Formation energies of crystals that contain copper

The formation energies of 7 crystals that contain copper were calculated with PBE+D3(BJ), using ABINIT 10.8.3, and are given in the table. Mean atomic mass is taken from the formula alone.

```
crystal    structure  formation energy (eV/atom)  mean atomic mass (u)
CuI      zinc blende                     -0.2698                    95
CuI         wurtzite                     -0.2667                    95
CuI             P3m1                     -0.2854                    95
CuI        rock salt                     -0.1122                    95
GaCuO2          P3m1                     -0.9927                    41
GaCuO2        Pna2_1                     -1.1272                    41
GaCuO2      P6_3/mmc                     -1.2929                    41
```

Formation energy spans from -1.2929 eV/atom for GaCuO2 (P6_3/mmc) to -0.1122 eV/atom for CuI (rock salt). Mean atomic mass tends to be higher where formation energy is higher. The 4 crystals that contain iodine have a mean formation energy of -0.2335 eV/atom, the rest -1.1376 eV/atom.